## Computed minimum direct gap and effective hole mass in crystals that contain titanium

For this exercise I calculated the minimum direct gap and effective hole mass of 12 crystals that contain titanium with PBE+U, running SIESTA, and collected the results in the table below. I took crystal structures that had already been relaxed with PBEsol. The formula alone fixes the mean atomic mass, so this column does not depend on the calculations. Calculations of this kind do not tell us whether all of these crystals can be made, and some of them exist only on paper.

```
crystal             minimum direct gap (eV)  hole mass (mₑ)  mean atomic mass (u)
BaCaTi2O6 (Amm2)                       2.91           1.248                 36.91
TiGeO4 (P-42_1m)                       1.91           1.606                 30.75
HfTi3S8 (Cm)                           0.85           0.927                 48.21
TiO2 (Pbca)                            2.78           1.538                 26.62
TiSiSn2O8 (P3m1)                       2.90           2.789                 36.78
BaTi2SnO6 (Amm2)                       2.33           1.298                 44.78
Mg4TiSnO8 (F-43m)                      3.05           1.034                 27.98
ZrTiSn2O6 (P4/mmm)                     1.60           0.354                 47.25
TiSnPb2O6 (P4/mmm)                     2.17           0.486                 67.70
Ti2SnPbO6 (P4/mmm)                     1.60           0.401                 51.76
TiMnO3 (R-3)                           2.42           2.692                 30.16
Sr2HfTiO6 (P4/m)                       3.08           1.221                 49.76
```

The largest effective hole mass in the table belongs to TiSiSn2O8 (2.789 mₑ), the smallest to ZrTiSn2O6 (0.354 mₑ). As a rule, where the mean atomic mass is higher, the effective hole mass is smaller. Among the exceptions I count TiSiSn2O8 and TiO2. Here the crystal with the higher mean atomic mass, TiSiSn2O8 (36.78 u against 26.62 u), has the larger effective hole mass (2.789 mₑ against 1.538 mₑ). Compare TiGeO4 and TiMnO3: almost equal in mean atomic mass, at 30.75 u and 30.16 u, yet far apart in effective hole mass, at 1.606 mₑ and 2.692 mₑ.